A table of Fermi velocity and density of states near the Fermi level for crystals of space group P4/mmm

To get a feel for how such data can be read, we start from a table of 7 crystals of space group P4/mmm. Their Fermi velocity and density of states near the Fermi level were calculated with MS1 in VASP. The values of mean atomic mass are not outcomes of the calculations but follow from the formula of each crystal.

```json
[
  {"crystal": "Ti2NiMo", "mean Fermi velocity (×10⁵ m/s)": 3.160, "DOS within 0.2 eV of the Fermi level (states/eV per atom)": 0.900, "mean atomic mass (u)": 62.59},
  {"crystal": "Ti2CuMo", "mean Fermi velocity (×10⁵ m/s)": 3.339, "DOS within 0.2 eV of the Fermi level (states/eV per atom)": 0.974, "mean atomic mass (u)": 63.81},
  {"crystal": "Ti2AlMo", "mean Fermi velocity (×10⁵ m/s)": 3.712, "DOS within 0.2 eV of the Fermi level (states/eV per atom)": 0.639, "mean atomic mass (u)": 54.67},
  {"crystal": "Ti2GaMo", "mean Fermi velocity (×10⁵ m/s)": 3.742, "DOS within 0.2 eV of the Fermi level (states/eV per atom)": 0.635, "mean atomic mass (u)": 65.35},
  {"crystal": "TiAl", "mean Fermi velocity (×10⁵ m/s)": 4.215, "DOS within 0.2 eV of the Fermi level (states/eV per atom)": 0.750, "mean atomic mass (u)": 37.42},
  {"crystal": "CoNi", "mean Fermi velocity (×10⁵ m/s)": 4.503, "DOS within 0.2 eV of the Fermi level (states/eV per atom)": 0.673, "mean atomic mass (u)": 58.81},
  {"crystal": "FeNi", "mean Fermi velocity (×10⁵ m/s)": 5.103, "DOS within 0.2 eV of the Fermi level (states/eV per atom)": 0.602, "mean atomic mass (u)": 57.27}
]
```

Reading down the column, we find that the density of states near the Fermi level is highest for Ti2CuMo, at 0.974 states/eV per atom, and lowest for FeNi, at 0.602 states/eV per atom. As a rule of thumb for this table, a higher Fermi velocity mostly comes with a lower density of states near the Fermi level, even if not every pair of crystals follows it. Not every pair follows the trend, however. TiAl has a higher Fermi velocity than Ti2AlMo, with 4.215 ×10⁵ m/s compared with 3.712 ×10⁵ m/s, but its density of states near the Fermi level of 0.750 states/eV per atom is higher than the 0.639 states/eV per atom of Ti2AlMo.